All values in this table were calculated with PET-OMat-S+D3(BJ), using UPET 0.3.1. It covers the change in volume per atom and distance to the site's neighbours of 10 cobalt-doped crystals.

| crystal | crystal structure | defect | change in volume (%) | mean distance to neighbours (Å) |
|---|---|---|---|---|
| CuInS2 | I-42d | Co-doped, cell of 32 atoms | 0.065 | 2.2582 |
| CuHClF | R3m | Co-doped, −1% biaxial strain in the (0001) plane, cell of 32 atoms | -1.201 | 2.2167 |
| Cu2ZnSnSe4 | I-4 | Co-doped, cell of 40 atoms | -2.034 | 2.3518 |
| RuAs2 | Pnnm | Co-doped, cell of 24 atoms | -1.161 | 2.4009 |
| Ru4Si3Ge | R3 | Co-doped, cell of 32 atoms | -0.927 | 2.6566 |
| MgTe | wurtzite | Co-doped, cell of 48 atoms | -1.036 | 2.5966 |
| Ga2In2Se3S | P3m1 | Co-doped, cell of 32 atoms | -1.787 | 2.3845 |
| KNiF3 | cubic perovskite | Co-doped, cell of 30 atoms | 0.646 | 2.0392 |
| Mn4Al11 | P-1 | Co-doped, cell of 30 atoms | -0.266 | 2.5849 |
| AlGaAg2Te4 | I-4 | Co-doped, cell of 32 atoms | -1.097 | 2.5242 |

The upper end of the change in volume per atom range was 0.646 %, for Co-doped KNiF3. The lower end was -2.034 %, for Co-doped Cu2ZnSnSe4. The change in volume per atom and the distance to the site's neighbours appeared unrelated for this set.